Table: density of states near the Fermi level, Fermi velocity and mean nearest-neighbour distance of crystals that contain platinum

Here we look at 16 crystals that contain platinum. For each one the table gives density of states near the Fermi level, Fermi velocity and mean nearest-neighbour distance, calculated with AM05 using VASP.

```
crystal    structure  DOS within 0.2 eV of the Fermi level (states/eV per atom)  mean Fermi velocity (×10⁵ m/s)  mean nearest-neighbour distance (Å)
CoPtO2          R-3m                                                       0.20                             5.6                               1.9104
MnAgPtGe       F-43m                                                       0.36                             5.7                               2.7030
AgPt            R-3m                                                       0.39                             8.5                               2.7702
Pt2SiGe       P4/mmm                                                       0.48                             6.4                               2.6274
AlNiAgPt       F-43m                                                       0.51                             5.9                               2.6254
NbPtSi2         Pmmm                                                       0.57                             5.0                               2.6474
TaAlPt2       P4/mmm                                                       0.65                             4.6                               2.6804
Ta2PtRu       I4/mmm                                                       0.66                             5.7                               2.7826
ThPt            Cmcm                                                       0.69                             5.1                               2.9798
AlAgPtRh        Pmmm                                                       0.77                             3.5                               2.6939
MnPt3     Cu3Au type                                                       0.81                             3.9                               2.7315
AlAgPtRu       F-43m                                                       0.92                             3.3                               2.6614
CuPt3           Pmmm                                                       1.33                             2.7                               2.6699
PtRu         WC type                                                       1.35                             3.7                               2.6908
TiPt       CsCl type                                                       1.41                             4.0                               2.7153
NiPt            R-3m                                                       1.52                             3.3                               2.5997
```

The Fermi velocity is highest for AgPt (8.5 ×10⁵ m/s) and lowest for CuPt3 (2.7 ×10⁵ m/s). On the whole, a higher density of states near the Fermi level goes with a lower Fermi velocity in this table. A few crystals may not follow this. Pt2SiGe and CoPtO2 go against this tendency. Pt2SiGe has the higher density of states near the Fermi level of the two (0.48 states/eV per atom and 0.20 states/eV per atom), but its Fermi velocity of 6.4 ×10⁵ m/s is higher than that of CoPtO2, which is 5.6 ×10⁵ m/s.

Calculations of this kind do not show whether all of these crystals can be made. Some of them exist only on paper.